**Density of states near the Fermi level, degree of spin polarisation near the Fermi level and maximum atomic spin moment for crystals of space group P-3m1**

Below are 8 crystals of space group P-3m1 with their density of states near the Fermi level, degree of spin polarisation near the Fermi level and maximum atomic spin moment. Each value was computed in GPAW at the LDA level.

| crystal | DOS within 0.2 eV of the Fermi level (states/eV per atom) | degree of spin polarisation (%) | max. spin moment of an atom (μB) |
|---|---|---|---|
| Mg2CuO3 | 0.65 | 99.9 | 0.608 |
| LiFeS2 | 0.87 | 84.0 | 0.854 |
| CoPd | 0.80 | 49.1 | 1.774 |
| SrMn2P2 | 0.85 | 15.8 | 1.210 |
| MnCdTe2 | 0.71 | 11.8 | 3.634 |
| BaMn2P2 | 0.78 | 9.5 | 1.415 |
| NiRh2 | 1.62 | 6.7 | 0.199 |
| Al2Co | 0.65 | 0.5 | 0.240 |

The density of states near the Fermi level gives no useful guide to the maximum atomic spin moment for these crystals.